Mean nearest-neighbour distance and minimum optical phonon frequency: crystals that contain nitrogen

Below are 17 crystals that contain nitrogen, each with its mean nearest-neighbour distance and minimum optical phonon frequency as calculated with rVV10 in the unnamed plane-wave code.

| crystal | structure | mean nearest-neighbour distance (Å) | min. optical phonon at Γ (cm⁻¹) |
|---|---|---|---|
| B3SbN2 | P6_3/mmc | 1.814 | -461.23 |
| Al2B2AsN3 | P-6m2 | 1.910 | -447.80 |
| FeBN2 | P-6m2 | 1.632 | -428.93 |
| ScBN2 | P-6m2 | 1.841 | -426.59 |
| VBN2 | P-6m2 | 1.716 | -286.00 |
| InBN2 | P-6m2 | 1.887 | -276.98 |
| RuBN2 | P-6m2 | 1.754 | -276.98 |
| AlB3As2N2 | Pmm2 | 1.639 | -207.03 |
| AgC2N3 | Cmcm | 1.341 | 11.55 |
| SiH22C16Br6N2F2 | P-1 | 1.316 | 23.18 |
| AgCNO | Cmcm | 1.447 | 24.58 |
| H2SeC4N | P2_1/c | 1.292 | 33.78 |
| LiC2N3 | Cmcm | 1.365 | 41.32 |
| Au2C2SN2O | Pm | 1.464 | 46.48 |
| BN | P-6m2 | 1.453 | 47.02 |
| Na2C2SN2O | Pm | 1.547 | 48.71 |
| H4C4NO | C2/c | 1.125 | 65.98 |

The mean nearest-neighbour distance ranges from 1.125 Å for H4C4NO up to 1.910 Å for Al2B2AsN3. Crystals with a larger mean nearest-neighbour distance mostly have a lower minimum optical phonon frequency. SiH22C16Br6N2F2 and Na2C2SN2O are one counterexample. The mean nearest-neighbour distance of Na2C2SN2O (1.547 Å) is larger than that of SiH22C16Br6N2F2 (1.316 Å), but the minimum optical phonon frequency of Na2C2SN2O (48.71 cm⁻¹) is higher than that of SiH22C16Br6N2F2 (23.18 cm⁻¹). Au2C2SN2O and AgC2N3 also break the tendency. Au2C2SN2O has the larger mean nearest-neighbour distance of the two, 1.464 Å against 1.341 Å, while its minimum optical phonon frequency of 46.48 cm⁻¹ is higher than the 11.55 cm⁻¹ of AgC2N3. FeBN2 (mean nearest-neighbour distance 1.632 Å) and AlB3As2N2 (mean nearest-neighbour distance 1.639 Å) are nearly level in mean nearest-neighbour distance. In minimum optical phonon frequency they differ clearly, -428.93 cm⁻¹ against -207.03 cm⁻¹. The negative entries in the phonon table are not errors. They stand for imaginary frequencies, and an imaginary frequency means the structure is not stable in the form given.